For 12 point defects in crystals that contain silicon, the distance to the site's neighbours, substitution energy and change in volume per atom were calculated with PBEsol using the unnamed plane-wave code. The results are collected in the following table.

```
crystal    crystal structure                      defect  mean distance to neighbours (Å)  substitution energy (eV)  change in volume (%)
MgZnSi2O6                 R3  In-doped, cell of 40 atoms                            2.091                     6.790                   3.9
CoSi2               fluorite  Mo-doped, cell of 24 atoms                            2.514                     2.172                   2.8
MnSiN2                Pna2_1  In-doped, cell of 32 atoms                            2.102                     4.117                   2.7
NiSi                   P2_13  In-doped, cell of 32 atoms                            2.563                     1.043                   2.3
W4Si7Ge                 Amm2  In-doped, cell of 36 atoms                            2.705                     2.311                   1.8
Si3Ge3Sn2                 Cm  Sb-doped, cell of 32 atoms                            2.722                     0.617                   1.7
NiPdSiGe                P2_1  Pt-doped, cell of 32 atoms                            2.623                    −0.147                   1.5
TiFe4Si3              P4/mmm   N-doped, cell of 32 atoms                            2.313                     3.265                   0.7
CdSiP2                 I-42d  Ge-doped, cell of 32 atoms                            2.328                     0.462                   0.7
Pt2Si                   P31m  Au-doped, cell of 27 atoms                            2.813                     0.550                   0.6
TiWSiGe                 Pmm2  Mo-doped, cell of 32 atoms                            2.775                    −0.449                   0.0
Ni3PdSi4                  Pm  Fe-doped, cell of 32 atoms                            2.487                     0.070                  −0.1
```

The data suggest that substitution energy and change in volume per atom are linked, in the sense that a larger change in volume per atom is mostly found together with a higher substitution energy. Against this tendency, N-doped TiFe4Si3 has a higher substitution energy than In-doped NiSi (3.265 eV and 1.043 eV) but a smaller change in volume per atom (0.7 % and 2.3 %). The 3 crystals that contain nickel have a mean substitution energy of 0.322 eV, compared with 2.204 eV for the remaining ones. The defect energies are given for neutral defects, with atoms exchanged with the pure elements.